Crystals that contain gallium: volume per atom and band gap

14 crystals that contain gallium are listed below with their volume per atom and band gap. All values were calculated with rSCAN in VASP.

| crystal | volume per atom (Å³) | band gap (eV) |
|---|---|---|
| GaN (rock salt) | 9.38 | 1.13 |
| ScGaN2 (P4/mmm) | 10.54 | 0.00 |
| Sc2GaN3 (P-3m1) | 10.73 | 1.17 |
| Al2GaInN4 (Pm) | 11.81 | 2.17 |
| Ti2GaN (R3m) | 12.91 | 0.00 |
| GaB3P4 (P-43m) | 13.61 | 0.65 |
| Li2GaPd (F-43m) | 13.82 | 0.00 |
| GaPt2 (P-62m) | 14.92 | 0.00 |
| LiGa3 (Cu3Au type) | 16.00 | 0.00 |
| GaAs (rock salt) | 18.90 | 0.00 |
| GaAlP2 (P-4m2) | 20.34 | 1.89 |
| Al2GaSbP2 (Imm2) | 23.04 | 1.06 |
| GaInAs2 (P-4m2) | 25.52 | 0.26 |
| Al2GaIn2Sb5 (Cm) | 31.56 | 0.71 |

The volume per atom and the band gap show no consistent connection here. Although ScGaN2 and Sc2GaN3 are close in volume per atom (10.54 Å³ and 10.73 Å³), the band gap of ScGaN2 is 0.00 eV and that of Sc2GaN3 is 1.17 eV. Mean band gap: 1.46 eV for the 4 crystals that contain aluminium, 0.32 eV for the rest.